Calculations with PBEsol0 in the unnamed code supply the distance to the site's neighbours and maximum gap near the Fermi level of 6 point defects in crystals that contain oxygen, which the following table sets side by side.

```
crystal	crystal structure	defect	mean distance to neighbours (Å)	max. gap near the Fermi level (eV)
BaBiO3	C2/m	25% As	1.85	2.4
Ti3PbO7	P2_1/m	Sn-doped, cell of 44 atoms	2.39	3.3
CaHf2PbO6	Imm2	Sr-doped, cell of 40 atoms	2.53	5.2
BaZrO3	cubic perovskite	H-doped, cell of 40 atoms	2.16	4.9
CaGe2O5	Pbam	P-doped, cell of 32 atoms	2.21	2.4
BaO	NiAs type	P-doped, cell of 48 atoms	2.99	2.1
```

The maximum gap near the Fermi level and the distance to the site's neighbours show no clear relation in this table. Between P-doped BaO, at 2.1 eV, and Sr-doped CaHf2PbO6, at 5.2 eV, lie the maximum gaps near the Fermi level of all the other crystals.